### Crystals that contain cadmium: elastic constant C33, Debye temperature and mean nearest-neighbour distance

Calculated with PET-MAD-S 1.6 in UPET 0.3.1, the elastic constant C33, Debye temperature and mean nearest-neighbour distance of 11 crystals that contain cadmium are summarized in the following table.

```
crystal	structure	C33 (GPa)	elastic Debye temperature (K)	mean nearest-neighbour distance (Å)
ZnCdSn2As4	I-4	79.46	245.07	2.533
CdSnPbSe3	P3m1	79.54	193.03	2.948
Al3Cd	P-6m2	98.34	274.64	2.843
MgCd5Se3S3	P3m1	84.82	204.77	2.560
CdSe	wurtzite	75.69	186.96	2.654
CaCd2P2	P-3m1	95.40	314.16	2.694
MgCdHgTe3	P3m1	60.83	133.72	2.818
CdSnPbTe3	P3m1	61.89	161.36	3.135
CdPbTeSe	R3m	69.73	166.58	2.987
Cd2HgSeS2	I-4m2	62.02	171.58	2.574
CdHg2Se3	P3m1	74.50	149.49	2.670
```

Al3Cd shows the highest elastic constant C33 in the set, 98.34 GPa, and MgCdHgTe3 the lowest, 60.83 GPa. Crystals with a higher Debye temperature tend to have a higher elastic constant C33 as well.

Exceptions do occur. Cd2HgSeS2 has a higher Debye temperature than CdHg2Se3 (171.58 K against 149.49 K), yet its elastic constant C33 is lower (62.02 GPa against 74.50 GPa). Averaged over the 3 crystals that contain tellurium, the elastic constant C33 is 64.15 GPa. The remaining ones average 81.22 GPa.